We calculated the band gap and mean nearest-neighbour distance of 17 crystals of space group I-4 with PBEsol, using GPAW, and list them in the table. The column with the mean atomic mass comes from the formula of each crystal, not from the calculations.

| crystal | band gap (eV) | mean nearest-neighbour distance (Å) | mean atomic mass (u) |
|---|---|---|---|
| Al2CdS4 | 2.8 | 2.3013 | 42 |
| BPS4 | 2.2 | 1.9475 | 28 |
| Al2CdSe4 | 2.0 | 2.4401 | 69 |
| Al2CdTe4 | 1.7 | 2.6583 | 97 |
| GaAg2BS4 | 1.5 | 2.1227 | 53 |
| In2CdS4 | 1.4 | 2.4783 | 67 |
| BeCdSi2P4 | 1.2 | 2.2553 | 38 |
| Zn2GeSnP4 | 1.0 | 2.3683 | 56 |
| ZnIn2Te4 | 0.9 | 2.6887 | 115 |
| Be2SiGeP4 | 0.7 | 2.1926 | 30 |
| AlCdAgHgTe4 | 0.5 | 2.6928 | 120 |
| MgZnHg2Te4 | 0.5 | 2.6965 | 125 |
| ZnCu2SiTe4 | 0.4 | 2.5457 | 91 |
| ZnCu2GeSe4 | 0.0 | 2.3919 | 73 |
| CuAgHgSnS4 | 0.0 | 2.3592 | 77 |
| Cu2GePbSe4 | 0.0 | 2.4754 | 90 |
| CdCuAgSnSe4 | 0.0 | 2.4698 | 90 |

The mean atomic mass and the mean nearest-neighbour distance largely go together: a higher mean atomic mass usually comes with a larger mean nearest-neighbour distance. Not every pair fits, however. Compared with In2CdS4, CuAgHgSnS4 has the higher mean atomic mass, 77 u against 67 u, and still its mean nearest-neighbour distance of 2.3592 Å is smaller than the 2.4783 Å of In2CdS4. Another counterexample follows from comparing GaAg2BS4 with BeCdSi2P4. Although the mean atomic mass of GaAg2BS4 is higher (53 u against 38 u), the mean nearest-neighbour distance of GaAg2BS4 is smaller, with 2.1227 Å compared with 2.2553 Å for BeCdSi2P4.

The calculations treat all candidates alike, but they do not show whether each can be made, and some of these crystals are purely hypothetical.